Listed below are 12 crystals of the CsCl type together with their Fermi velocity, lattice parameter a and formation energy, as calculated in the unnamed code at the r2SCAN level.

```
crystal  mean Fermi velocity (×10⁵ m/s)  a (Å)  formation energy (eV/atom)
BeNi                               4.33  2.588                     −0.4628
VRe                                5.27  3.021                     −0.4410
ThSn                               3.64  3.880                     −0.4279
TaV                                4.41  3.155                      0.0256
ZrMo                               4.63  3.333                      0.1094
InBi                              11.80  3.874                      0.1105
GaIn                              14.97  3.555                      0.1224
TiTa                               3.67  3.263                      0.1394
InSn                              13.46  3.779                      0.1429
AlIn                              15.33  3.512                      0.2563
AgW                                3.90  3.194                      1.2903
AgRe                               5.10  3.141                      1.3057
```

Of the crystals listed, ThSn has the largest lattice parameter a (3.880 Å) and BeNi the smallest (2.588 Å). The lattice parameter a and the Fermi velocity show no obvious connection across these crystals.